Calculated formation energy, mean nearest-neighbour distance and density are given here for 9 crystals that contain lithium. The method is PBE, and the program is GPAW 26.7.0. The mean atomic mass is not a calculated result. It follows from the formula.

```
crystal     structure  mean atomic mass (u)  formation energy (eV/atom)  mean nearest-neighbour distance (Å)  density (g/cm³)
LiNb        CsCl type                  49.9                      0.6517                                2.715             5.38
Li2In3Ag3          Cm                  85.2                     -0.1937                                2.889             7.37
Li2Cd4AgAu        R3m                  96.0                     -0.2343                                2.855             8.49
BaLi2Si          Pmmn                  44.8                     -0.2834                                2.870             2.99
LiFe6P4         P-6m2                  42.4                     -0.5225                                2.289             6.11
CsLiTe2      P6_3/mmc                  98.8                     -0.6778                                3.130             3.94
Li3TlSe3        Pm-3m                  66.0                     -0.6995                                2.794             4.40
LiNbS3            R3c                  39.2                     -0.9455                                2.362             3.32
Li4Y3GaSe8        R3m                  62.2                     -1.2707                                2.549             3.64
```

The mean nearest-neighbour distance ranges from 2.289 Å for LiFe6P4 to 3.130 Å for CsLiTe2. The mean nearest-neighbour distance and the mean atomic mass tend to rise together in this table. One exception is BaLi2Si. Its mean nearest-neighbour distance of 2.870 Å exceeds the 2.794 Å of Li3TlSe3. Its mean atomic mass, 44.8 u, is nevertheless lower than the 66.0 u of Li3TlSe3. For Li2Cd4AgAu the mean nearest-neighbour distance is 2.855 Å, close to the 2.870 Å of BaLi2Si. The mean atomic mass of Li2Cd4AgAu, 96.0 u, differs clearly from the 44.8 u of BaLi2Si.